For 10 point defects in crystals that contain tungsten, the change in volume per atom and distance to the site's neighbours were calculated with MACE-MPA-0, using MACE, and are given in the following table.

```
crystal     crystal structure                      defect  change in volume (%)  mean distance to neighbours (Å)
Ta2W2Si7Ge                 Cm                    14.3% As                  2.01                             2.69
W2Mo3Si3                 Ibam  Ge-doped, cell of 32 atoms                  0.53                             2.60
NbWSiC                   Pmm2  As-doped, cell of 32 atoms                  0.37                             2.78
Al5AgWMo               P4/mmm  Mg-doped, cell of 32 atoms                 −0.42                             2.76
WSBr                    F-43m  Nb-doped, cell of 24 atoms                  0.92                             2.46
Pt2WMo                   Pmm2                    6.25% Au                  0.35                             2.81
W3MoO12                    P4                     8.33% N                  2.37                             1.79
Rh3W                 P6_3/mmc  Co-doped, cell of 24 atoms                 −0.86                             2.69
TiWO5                  Pmn2_1                        5% F                  1.09                             2.07
Ta5W4Mo                P4/mmm  Zr-doped, cell of 40 atoms                  0.51                             2.84
```

The distance to the site's neighbours ranges from 1.79 Å for W3MoO12 with 8.33% N to 2.84 Å for Zr-doped Ta5W4Mo. A larger change in volume per atom goes, as a rule, with a smaller distance to the site's neighbours. The tendency does not hold for Zr-doped Ta5W4Mo and Co-doped Rh3W. With a change in volume per atom of 0.51 %, Zr-doped Ta5W4Mo exceeds Co-doped Rh3W (−0.86 %), but the distance to the site's neighbours of Zr-doped Ta5W4Mo, 2.84 Å, is larger than that of Co-doped Rh3W, 2.69 Å. A further exception is Ta2W2Si7Ge with 14.3% As, whose change in volume per atom of 2.01 % is larger than the 0.92 % of Nb-doped WSBr, while its distance to the site's neighbours of 2.69 Å is larger than that of Nb-doped WSBr (2.46 Å).